### Calculated surface energy and mean nearest-neighbour distance of films with (010) faces

We calculate the surface energy and mean nearest-neighbour distance of 6 films with (010) faces with PET-OMat-S, using UPET, and collect the results in the table below.

| crystal | crystal structure | film | surface energy (J/m²) | mean nearest-neighbour distance (Å) |
|---|---|---|---|---|
| ScMnNi2P2(010) | Pmc2_1 | 20.6 Å | 1.566 | 2.34 |
| FeNiF4(010) | Cmmm | 13.4 Å | 0.595 | 2.01 |
| RhIr3(010) | C2/m | 8.1 Å | 2.745 | 2.62 |
| NbW(010) | Cmmm | 18.2 Å | 2.592 | 2.76 |
| BiSb(010) | P2_1/m | 8.9 Å | 0.328 | 2.95 |
| ZnHg2Te3(010) | Imm2 | 6.7 Å | 0.128 | 2.73 |

- Among the crystals, RhIr3(010) reaches the highest surface energy with 2.745 J/m², while ZnHg2Te3(010) shows the lowest surface energy with 0.128 J/m².
- Comparing the mean nearest-neighbour distance with the surface energy, we see no consistent pattern.
- Close values of the mean nearest-neighbour distance (2.76 Å for NbW(010), 2.73 Å for ZnHg2Te3(010)) do not bring close values of the surface energy, which are 2.592 J/m² and 0.128 J/m².